We calculated the lattice parameters a of 8 crystals of space group P-3m1 that contain tellurium. The calculations used LDA and were run in Quantum ESPRESSO. The mean atomic mass comes from the formula, not from the calculations.

```
crystal   a (Å)  mean atomic mass (u)
Pb3TeSe2  4.349                   151
Sn3TeSe2  4.251                   107
MnCdTe2   4.067                   106
Cd3TeSe2  3.991                   104
HfSnTe4   3.954                   135
NbTeSe    3.512                   100
MoTeSe    3.366                   101
MoTeS     3.301                    85
```

Of all crystals in the table, Pb3TeSe2 has the largest lattice parameter a and MoTeS the smallest. The mean atomic mass and the lattice parameter a tend to rise together. A higher mean atomic mass usually comes with a larger lattice parameter a. HfSnTe4 and MnCdTe2 go against this. HfSnTe4 has a higher mean atomic mass (135 u against 106 u), yet its lattice parameter a is smaller (3.954 Å against 4.067 Å).